The minimum direct gap and ionisation energy shown for these 11 films with (001) faces are calculated values, obtained with HSE06@PBE in GPAW. The structures themselves come from an earlier relaxation with r2SCAN.

| crystal | crystal structure | film | minimum direct gap (eV) | ionisation energy (eV) |
|---|---|---|---|---|
| MgSe(001) | rock salt | 5.4 Å | 3.5 | 6.11 |
| BaO(001) | rock salt | 13.7 Å | 3.4 | 4.27 |
| AgReO4(001) | I4_1/a | 8.5 Å | 3.8 | 8.47 |
| PbS(001) | rock salt | 8.9 Å | 1.5 | 4.82 |
| CaI2(001) | Pnnm | 6.8 Å | 4.5 | 6.50 |
| PbSe(001) | rock salt | 9.3 Å | 1.2 | 4.79 |
| PbF2(001) | Pnma | 7.6 Å | 5.8 | 7.43 |
| BaO2(001) | I4/mmm | 3.4 Å | 4.6 | 5.50 |
| AlN(001) | rock salt | 8.1 Å | 4.4 | 5.65 |
| ZrGeO4(001) | I4_1/a | 10.5 Å | 5.9 | 8.75 |
| MgC2(001) | I4/mmm | 16.9 Å | 3.6 | 7.59 |

Where the minimum direct gap is larger, the ionisation energy is usually higher too. BaO2(001) and MgC2(001) do not fit the pattern. The minimum direct gap of BaO2(001), 4.6 eV, is larger than that of MgC2(001), 3.6 eV, but its ionisation energy is lower: 5.50 eV versus 7.59 eV. CaI2(001) and AgReO4(001) likewise do not follow the rule. The minimum direct gap of CaI2(001) is 4.5 eV and thus larger than that of AgReO4(001) at 3.8 eV, whereas the ionisation energy of CaI2(001), 6.50 eV, is lower than that of AgReO4(001), 8.47 eV. Across the table, ionisation energies run from 4.27 eV for BaO(001) to 8.75 eV for ZrGeO4(001).